A table of crystals of space group P-3m1 with their minimum direct gap, maximum zone-centre phonon frequency without LO shift, minimum optical phonon frequency and volume per atom

Here we collect 9 crystals of space group P-3m1 together with their minimum direct gap, maximum zone-centre phonon frequency without LO shift, minimum optical phonon frequency and volume per atom. Every value was calculated with LDA, using GPAW.

| crystal | minimum direct gap (eV) | max. phonon at Γ, no LO shift (cm⁻¹) | min. optical phonon at Γ (cm⁻¹) | volume per atom (Å³) |
|---|---|---|---|---|
| CaZn2As2 | 0.448 | 220.5 | 64.81 | 19.57 |
| CaCd2As2 | 0.286 | 191.6 | 63.48 | 22.53 |
| ZrHfS4 | 1.294 | 344.9 | 29.34 | 20.86 |
| LuF3 | 6.493 | 460.6 | 128.01 | 13.15 |
| CdPb2Se3 | 0.296 | 156.5 | 52.48 | 25.33 |
| GaInSe2 | 0.384 | 275.7 | 18.49 | 25.58 |
| MoSeS | 1.636 | 445.9 | 31.70 | 18.09 |
| Na2AgI3 | 2.352 | 185.7 | 44.97 | 29.01 |
| CaMg2As2 | 1.692 | 284.8 | 113.18 | 22.12 |

Crystals with a larger volume per atom mostly have a lower maximum zone-centre phonon frequency without LO shift. One exception: GaInSe2 has a larger volume per atom than CaCd2As2 (25.58 Å³ against 22.53 Å³), while its maximum zone-centre phonon frequency without LO shift is higher (275.7 cm⁻¹ against 191.6 cm⁻¹). The volume per atom is largest for Na2AgI3, at 29.01 Å³, and smallest for LuF3, at 13.15 Å³.